**Values of density and product of resistivity and mean free path for a set of crystals that contain iridium**

The table lists density and product of resistivity and mean free path for 9 crystals that contain iridium. I calculated every value with PBEsol, running VASP.

```
crystal            density (g/cm³)  resistivity × mean free path (×10⁻¹⁶ Ω m²)
LaIr2Si2 (I4/mmm)            11.16                                        16.5
Ni2Ir2SiGe (P4mm)            13.21                                        11.5
RhIr (Pmmn)                  17.79                                         4.3
BaIr2Bi2 (I4/mmm)            12.24                                        17.6
Ir2SiGe (P4/mmm)             14.44                                         8.9
NaIrSi3 (I4mm)                5.97                                        12.5
CuIr (P4/mmm)                16.45                                         4.4
ScIrSi3 (I4mm)                6.64                                        19.3
AgIrRu2 (C2/m)               14.60                                         6.4
```

- ScIrSi3 has the largest product of resistivity and mean free path in the table, at 19.3 ×10⁻¹⁶ Ω m², and RhIr the smallest, at 4.3 ×10⁻¹⁶ Ω m².
- On the whole, the product of resistivity and mean free path falls as the density rises in this table.
- BaIr2Bi2 doesn't follow this. Its density is higher than that of NaIrSi3 (12.24 g/cm³ against 5.97 g/cm³), yet its product of resistivity and mean free path, 17.6 ×10⁻¹⁶ Ω m², is larger than the 12.5 ×10⁻¹⁶ Ω m² of NaIrSi3.
- Taking the 5 crystals that contain silicon, the mean product of resistivity and mean free path is 13.7 ×10⁻¹⁶ Ω m², against 8.2 ×10⁻¹⁶ Ω m² for the rest.